For 7 crystals of space group P1 that contain tellurium I calculated the lattice parameter b, density and lattice parameter c with r2SCAN+D3(BJ), running the calculations in the unnamed plane-wave code. The table lists the results.

```
crystal,b (Å),density (g/cm³),c (Å)
BeCu2GeTeSe3,5.598,5.626,6.69
BeCu2GeTe3Se,5.799,5.858,6.97
AsTeS2,5.955,3.770,8.75
MgZnCd2TeSe3,6.058,5.108,7.37
Ti3Te4S2,6.220,5.259,6.98
Al3GaTe10,8.301,5.225,8.34
AlGa3Te10,8.336,5.574,8.35
```

- I see a tendency for crystals with a higher density to have a smaller lattice parameter c, with some exceptions.
- Compare AlGa3Te10 with MgZnCd2TeSe3. With 5.574 g/cm³ against 5.108 g/cm³, AlGa3Te10 has a higher density, yet its lattice parameter c of 8.35 Å is larger than the 7.37 Å of MgZnCd2TeSe3.
- For the 3 crystals that contain selenium, the density averages 5.531 g/cm³, against 4.957 g/cm³ for the remaining ones.
- The density ranges from 3.770 g/cm³ for AsTeS2 up to 5.858 g/cm³ for BeCu2GeTe3Se.